In this example we consider 6 crystals that contain gallium. For each of them the band gap, volume per atom, formation energy and density were calculated at the PBEsol+D3(BJ) level using SIESTA, and the results are collected in the following table.

<table>
<tr><th>crystal</th><th>structure</th><th>band gap (eV)</th><th>volume per atom (Å³)</th><th>formation energy (eV/atom)</th><th>density (g/cm³)</th></tr>
<tr><td>LuAlGa2O6</td><td>Cm</td><td>2.735</td><td>11.31</td><td>-2.707</td><td>6.4</td></tr>
<tr><td>Al3GaIn2N6</td><td>Cm</td><td>1.592</td><td>12.09</td><td>-1.009</td><td>5.3</td></tr>
<tr><td>AlGa3In2N6</td><td>Cm</td><td>1.116</td><td>12.45</td><td>-0.731</td><td>6.1</td></tr>
<tr><td>Ga2InN3</td><td>Imm2</td><td>0.794</td><td>12.59</td><td>-0.582</td><td>6.5</td></tr>
<tr><td>GaIn4As5</td><td>Imm2</td><td>0.000</td><td>26.77</td><td>-0.171</td><td>5.6</td></tr>
<tr><td>Ga2InSb3</td><td>Imm2</td><td>0.000</td><td>29.99</td><td>-0.043</td><td>5.7</td></tr>
</table>

Every crystal occupies the same place in the order by volume per atom as in the order by formation energy. Of the crystals in the table, Ga2InSb3 has the largest volume per atom, 29.99 Å³, and LuAlGa2O6 has the smallest, 11.31 Å³.